Collected below are the band gap and electron affinity of 7 sheets that contain selenium, obtained from optB86b-vdW calculations carried out with VASP 6.6.1. Relaxation of the crystal structures had been carried out with rev-vdW-DF2 before the present calculations.

```
crystal           form  band gap (eV)  electron affinity (eV)
ZrSn2Se6      2 layers            0.2                    5.79
ZrSe2         2 layers            0.3                    5.35
PtSeS         3 layers            0.3                    4.97
MoTeSe    single layer            1.2                    4.03
WTeSe         2 layers            1.1                    3.87
GeSe          4 layers            0.8                    3.83
Ge2SeS        2 layers            1.2                    3.65
```

Crystals with a larger band gap tend to have a smaller electron affinity. The tendency is not without exceptions. Thus MoTeSe has a larger band gap than GeSe (1.2 eV against 0.8 eV), yet its electron affinity is larger: 4.03 eV compared with 3.83 eV.